### Crystals that contain nitrogen compared by shear modulus, formation energy and maximum zone-centre phonon frequency without LO shift

The table below gives the calculated shear modulus, formation energy and maximum zone-centre phonon frequency without LO shift of 7 crystals that contain nitrogen, obtained with PET-OMat-S in UPET 0.3.1. Note on the columns: the mean atomic mass is taken from the formula, not calculated.

```
crystal,shear modulus (GPa),mean atomic mass (u),formation energy (eV/atom),"max. phonon at Γ, no LO shift (cm⁻¹)"
Lu2Sc6CN (Fm-3m),29.3,64.57,-0.3477,310.1
Al6As4PN (Pmm2),41.3,42.21,-0.5300,630.2
Al5AsP3N (Cm),47.7,31.68,-0.6216,626.1
YSc2In3N6 (C2),94.8,50.61,-0.7883,572.9
TaV4N5 (P-6m2),243.1,45.48,-1.1859,659.6
Sc4InN5 (Immm),128.5,36.47,-1.5013,609.0
Ti3CN2 (C2/m),178.1,30.60,-1.5068,682.7
```

Crystals with a higher formation energy tend to have a lower shear modulus. Compare TaV4N5 and Sc4InN5: -1.1859 eV/atom against -1.5013 eV/atom for the formation energy, but 243.1 GPa against 128.5 GPa for the shear modulus, so the shear modulus of TaV4N5 is higher despite its higher formation energy. The highest shear modulus belongs to TaV4N5 (243.1 GPa), the lowest shear modulus to Lu2Sc6CN (29.3 GPa).